Maximum atomic spin moments of crystals of three elements

The table lists the maximum atomic spin moments of 12 crystals of three elements, calculated with PBEsol+U in FLEUR MaX-R8.1. The crystal structures had been relaxed with PBE before these calculations. The mean atomic mass needs no calculation, since it follows from each formula.

```
crystal                    max. spin moment of an atom (μB)  mean atomic mass (u)
K3Mn2Cl7 (I4/mmm)                                     4.579                  39.6
LiCrO2 (C2/m)                                         2.724                  22.7
KMnF3 (cubic perovskite)                              4.526                  30.2
RbMnF3 (cubic perovskite)                             4.530                  39.5
TaCrO4 (Cmmm)                                         2.710                  49.5
RbNiF3 (cubic perovskite)                             1.792                  40.2
MnNiCl4 (Cmmm)                                        4.580                  42.6
CuCrO2 (C2/m)                                         2.761                  36.9
MnAs2O6 (P-31m)                                       4.620                  33.4
CoNiF4 (Cmmm)                                         2.741                  32.3
KNiF3 (cubic perovskite)                              1.784                  31.0
CrAgS2 (R3m)                                          2.975                  56.0
```

At 4.620 μB, the maximum atomic spin moment of MnAs2O6 is the largest in the table. At 1.784 μB, that of KNiF3 is the smallest. Mean atomic mass and maximum atomic spin moment do not appear to be linked in any clear way here.